Computed shear modulus and transverse speed of sound of crystals of space group P4/mmm

The table lists the shear modulus and transverse speed of sound of 11 crystals of space group P4/mmm, which we calculate with SevenNet-l3i5 in SevenNet 0.13.0.

| crystal | shear modulus (GPa) | transverse speed of sound (km/s) |
|---|---|---|
| HfMoCN | 107 | 3.1 |
| NiIr | 101 | 2.5 |
| KLaHf2O6 | 88 | 3.4 |
| SrNb2PbO6 | 64 | 3.0 |
| CaHfSO2 | 63 | 3.4 |
| NbCo2Ru | 39 | 2.0 |
| Zn4Te2SeS | 25 | 2.0 |
| Cd4Te2SeS | 24 | 1.9 |
| GaInSe2 | 21 | 1.9 |
| Hg4Te2SeS | 14 | 1.2 |
| Ba3CdP2O | 13 | 1.7 |

The shear modulus spans from 13 GPa for Ba3CdP2O to 107 GPa for HfMoCN. The shear modulus and the transverse speed of sound tend to move together: where the shear modulus is higher, the transverse speed of sound is usually higher too.

A case that does not fit is the comparison of NiIr (shear modulus 101 GPa, transverse speed of sound 2.5 km/s) with CaHfSO2 (shear modulus 63 GPa, transverse speed of sound 3.4 km/s), where the higher shear modulus is accompanied by a lower transverse speed of sound. Along the series Zn4Te2SeS 25 GPa, Cd4Te2SeS 24 GPa, Hg4Te2SeS 14 GPa, where only one element moves down its group, the shear modulus falls at each step. Grouping the 3 crystals that contain hafnium gives a mean shear modulus of 86 GPa. Outside this group the mean is 38 GPa.